### Results for crystals of four elements, maximum atomic spin moments

I calculated the maximum atomic spin moments of 6 crystals of four elements with MS-B86bl in VASP. The results are in the table. These values rest on structures relaxed with r2SCAN. Unlike the other columns, the mean atomic mass follows directly from the formula.

\begin{tabular}{lrrr}
\hline
crystal & structure & max. spin moment of an atom (μB) & mean atomic mass (u) \\
\hline
Al2Ni2Cu3Ag3 & Pm & 0.4 & 68.56 \\
AlNiCu2Ag & Pm & 0.5 & 64.13 \\
Al2Ni2CuAg5 & Pm & 0.5 & 77.42 \\
TiNbV2O8 & P2/m & 1.4 & 30.89 \\
Ti4Al3CoCu8 & P4/mmm & 1.7 & 52.48 \\
CaFeClO2 & C2/m & 4.1 & 32.67 \\
\hline
\end{tabular}

On the whole, the mean atomic mass is lower where the maximum atomic spin moment is larger. Compare Al2Ni2CuAg5 with Al2Ni2Cu3Ag3: maximum atomic spin moment 0.5 μB against 0.4 μB, mean atomic mass 77.42 u against 68.56 u. The maximum atomic spin moment of Al2Ni2CuAg5 is larger, and still its mean atomic mass is higher. The maximum atomic spin moment ranges from 0.4 μB for Al2Ni2Cu3Ag3 to 4.1 μB for CaFeClO2. For the 3 crystals that contain nickel, the maximum atomic spin moment averages 0.5 μB. The remaining crystals average 2.4 μB.